For 14 crystals that contain hafnium, the density and volume per atom were calculated with r2SCAN+D3(BJ), using VASP 6.6.1. The results are given in the following table. The column for mean atomic mass is obtained from the formula of each crystal and not from the calculations.

```json
[
  {"crystal": "HfTeSe (P3m1)", "density (g/cm³)": 7.6, "volume per atom (Å³)": 27.92, "mean atomic mass (u)": 128.35},
  {"crystal": "ZrHfTa2Se8 (P2/m)", "density (g/cm³)": 7.4, "volume per atom (Å³)": 23.48, "mean atomic mass (u)": 105.28},
  {"crystal": "HfWTeS3 (P3m1)", "density (g/cm³)": 7.4, "volume per atom (Å³)": 21.79, "mean atomic mass (u)": 97.69},
  {"crystal": "Hf2CS2 (I4/mmm)", "density (g/cm³)": 7.1, "volume per atom (Å³)": 20.30, "mean atomic mass (u)": 86.62},
  {"crystal": "ZrHfTaNbSe8 (P2/m)", "density (g/cm³)": 6.9, "volume per atom (Å³)": 23.44, "mean atomic mass (u)": 97.94},
  {"crystal": "Hf4TiSe8S2 (P3m1)", "density (g/cm³)": 6.8, "volume per atom (Å³)": 23.87, "mean atomic mass (u)": 97.18},
  {"crystal": "Hf2TiSe6 (P-3m1)", "density (g/cm³)": 6.7, "volume per atom (Å³)": 24.04, "mean atomic mass (u)": 97.63},
  {"crystal": "HfVSe4 (P-3m1)", "density (g/cm³)": 6.7, "volume per atom (Å³)": 22.66, "mean atomic mass (u)": 90.89},
  {"crystal": "Zr2HfTaSe8 (P2/m)", "density (g/cm³)": 6.7, "volume per atom (Å³)": 24.41, "mean atomic mass (u)": 97.80},
  {"crystal": "ZrHf2TeSe4S (Cm)", "density (g/cm³)": 6.6, "volume per atom (Å³)": 25.94, "mean atomic mass (u)": 102.64},
  {"crystal": "Hf2Sn2Te5S3 (Pm)", "density (g/cm³)": 6.3, "volume per atom (Å³)": 29.29, "mean atomic mass (u)": 110.71},
  {"crystal": "HfTaSnS6 (P3m1)", "density (g/cm³)": 5.8, "volume per atom (Å³)": 21.45, "mean atomic mass (u)": 74.50},
  {"crystal": "ZrHfS4 (P2/m)", "density (g/cm³)": 4.8, "volume per atom (Å³)": 22.95, "mean atomic mass (u)": 66.33},
  {"crystal": "Zr2HfSnS8 (Cm)", "density (g/cm³)": 4.5, "volume per atom (Å³)": 22.76, "mean atomic mass (u)": 61.34}
]
```

The data show that a higher mean atomic mass is usually found alongside a larger volume per atom. One departure from this concerns Hf2TiSe6 and ZrHfTaNbSe8. Although the volume per atom of Hf2TiSe6 is larger, at 24.04 Å³ against 23.44 Å³, its mean atomic mass is lower, at 97.63 u against 97.94 u.